This table holds the density, formation energy, mean nearest-neighbour distance and effective electron mass of 11 crystals that contain aluminium. All values were computed in GPAW 26.7.0 at the rSCAN level.

```
crystal,structure,density (g/cm³),formation energy (eV/atom),mean nearest-neighbour distance (Å),electron mass (mₑ)
SrAl2B2O7,R32,2.7,-3.06,1.5461,0.53
AlN,wurtzite,3.3,-1.64,1.8882,0.31
ScAlCu2O4,P-3m1,4.8,-2.36,1.8903,0.63
AlInCu2O4,P-3m1,5.9,-1.69,1.9042,0.55
SrAl2B2S7,R32,2.0,-1.07,1.9912,0.96
ZrAl2PbO6,I-42m,7.2,-2.81,1.9942,0.97
AlN,rock salt,4.1,-1.46,2.0193,0.39
BaZrAl2O6,I-42m,5.8,-3.16,2.0198,1.86
Al4AsP3,I-42m,2.7,-0.74,2.3800,0.31
ZnAlGaSiAs4,I-4,4.6,-0.41,2.4013,0.35
Al6SbAs2P3,P3m1,3.2,-0.60,2.4177,0.37
```

- Sorting by effective electron mass roughly sorts by formation energy as well, but in the opposite direction.
- This does not hold for SrAl2B2S7 against SrAl2B2O7. With 0.96 mₑ its effective electron mass is larger than the 0.53 mₑ of SrAl2B2O7, but its formation energy is higher: -1.07 eV/atom compared with -3.06 eV/atom.
- The mean effective electron mass is 0.91 mₑ for the 5 crystals that contain oxygen and 0.45 mₑ for those that do not.
- Compare SrAl2B2S7 and ZrAl2PbO6. Their effective electron masses nearly match (0.96 mₑ against 0.97 mₑ), while their formation energies are clearly apart (-1.07 eV/atom against -2.81 eV/atom).